### Substitution energy, distance to the site's neighbours and change in volume per atom in a set of oxygen-doped crystals

The substitution energy, distance to the site's neighbours and change in volume per atom tabulated here were calculated for 11 oxygen-doped crystals. The calculations used SevenNet-0+D3(BJ) and were run in SevenNet.

```
crystal    crystal structure                     defect  substitution energy (eV)  mean distance to neighbours (Å)  change in volume (%)
RbBr               rock salt  O-doped, cell of 32 atoms                      2.71                             2.99                 -1.17
AlGa3P2N2               P3m1  O-doped, cell of 32 atoms                     -2.29                             2.15                  1.46
ZnGeN2                   R3m  O-doped, cell of 28 atoms                     -1.35                             2.11                  2.29
Sn3N4                   P31c  O-doped, cell of 28 atoms                     -2.91                             2.11                  0.53
GaN              zinc blende  O-doped, cell of 32 atoms                     -1.46                             2.06                  1.62
AlN                 P6_3/mmc  O-doped, cell of 48 atoms                     -2.38                             2.05                  1.03
GaAlN2                  P3m1  O-doped, cell of 48 atoms                     -1.90                             2.00                  0.60
Si2GeN4                   Pm  O-doped, cell of 28 atoms                     -1.32                             1.85                  0.00
Si3Ge3N8                  Pm  O-doped, cell of 28 atoms                     -1.10                             1.84                  0.15
SbI3Cl8                  P-1  O-doped, cell of 36 atoms                      0.82                             1.83                 -1.22
Si3N4                 P6_3/m  O-doped, cell of 28 atoms                     -1.19                             1.81                  0.36
```

At 2.71 eV, the substitution energy of O-doped RbBr exceeds that of every other entry, and at -2.91 eV, the substitution energy of O-doped Sn3N4 is below all the rest. The change in volume per atom and the substitution energy broadly move in opposite directions: entries whose change in volume per atom is larger mostly have a substitution energy that is lower. An exception is O-doped ZnGeN2 compared with O-doped Sn3N4: although the change in volume per atom of O-doped ZnGeN2 is larger (2.29 % against 0.53 %), its substitution energy is higher (-1.35 eV against -2.91 eV). Among the crystals that contain aluminium, 3 in all, the mean substitution energy comes to -2.19 eV, whereas the other entries give a mean of -0.73 eV. The defects considered carry no charge. Their energies assume that atoms are exchanged with the pure elements.